The table below lists the Fermi velocity and mean nearest-neighbour distance of 12 crystals of three elements, all calculated with WC in SIESTA.

| crystal | structure | mean Fermi velocity (×10⁵ m/s) | mean nearest-neighbour distance (Å) |
|---|---|---|---|
| Li2AgSn | F-43m | 10.27 | 2.8185 |
| MgGeSb2 | P3m1 | 3.16 | 2.6883 |
| HfNi2W | Pmmm | 3.62 | 2.6237 |
| NbVC | P3m1 | 2.37 | 2.0831 |
| NiCuRu2 | Pmmm | 3.36 | 2.5371 |
| ZrMoP2 | Imm2 | 2.64 | 2.5017 |
| Li2AlAg | F-43m | 10.05 | 2.7085 |
| Ti2AlC | R-3m | 3.95 | 2.2961 |
| NiAg2Sn | F-43m | 7.56 | 2.7792 |
| TaNbC | P3m1 | 3.44 | 2.1814 |
| HfRu2W | Pmmm | 3.73 | 2.7247 |
| Ta2AuPd | Pmmm | 5.77 | 2.7822 |

Among all entries, the highest Fermi velocity is found for Li2AgSn and the lowest Fermi velocity for NbVC, with values of 10.27 ×10⁵ m/s and 2.37 ×10⁵ m/s respectively. Sorting the crystals by mean nearest-neighbour distance reveals a general tendency for the Fermi velocity to be higher where the mean nearest-neighbour distance is larger. A counterexample is provided by MgGeSb2, whose mean nearest-neighbour distance of 2.6883 Å is larger than the 2.2961 Å of Ti2AlC, while its Fermi velocity of 3.16 ×10⁵ m/s is lower than that of Ti2AlC, which is 3.95 ×10⁵ m/s. For MgGeSb2 and Li2AlAg, the mean nearest-neighbour distance takes almost the same value (2.6883 Å and 2.7085 Å), whereas the Fermi velocity clearly does not (3.16 ×10⁵ m/s and 10.05 ×10⁵ m/s). Separating the table into the 3 crystals that contain silver and the rest gives mean values of the Fermi velocity of 9.29 ×10⁵ m/s and 3.56 ×10⁵ m/s respectively.